To get a feel for how such data can be read, we start from a table of 17 films with (11-20) faces. Their mean nearest-neighbour distance and minimum direct gap were calculated with PBEsol in VASP.

```
crystal,crystal structure,film,mean nearest-neighbour distance (Å),minimum direct gap (eV)
HfSiC2(11-20),R3m,8.2 Å,1.9280,0.8
AlB2N3(11-20),P3m1,4.1 Å,1.5398,0.9
MgZrSb2(11-20),R-3m,4.0 Å,2.8100,0.9
MgZnCdO3(11-20),P3m1,7.7 Å,1.9772,1.0
Si2GeC(11-20),R3m,3.5 Å,1.9375,1.0
GaInSb2(11-20),P3m1,4.5 Å,2.6490,1.3
HgZnTe2(11-20),P3m1,6.7 Å,2.6367,1.5
MgCd3Se3S(11-20),R3m,6.4 Å,2.5274,1.8
CdPbSeS(11-20),R3m,8.0 Å,2.6145,1.9
SrGeTeO6(11-20),P312,5.1 Å,1.8847,1.9
Li2TaSbO6(11-20),R-3,10.3 Å,1.9306,2.3
Al2CO(11-20),P-6m2,6.9 Å,1.9251,2.5
Zn3Cd2Te2S3(11-20),R3m,4.1 Å,2.3526,2.5
CsLuS2(11-20),P6_3/mmc,7.9 Å,2.7493,2.5
Be4CdSe2S3(11-20),R3m,7.2 Å,2.1128,2.7
Al2O3(11-20),R3m,7.5 Å,1.7957,3.3
Sc2O3(11-20),R-3,5.4 Å,2.0075,3.6
```

Reading down the column, we find that the minimum direct gap is largest for Sc2O3(11-20), at 3.6 eV, and smallest for HfSiC2(11-20), at 0.8 eV. It is worth checking whether the minimum direct gap and the mean nearest-neighbour distance are related, but in this table there is no clear connection between them.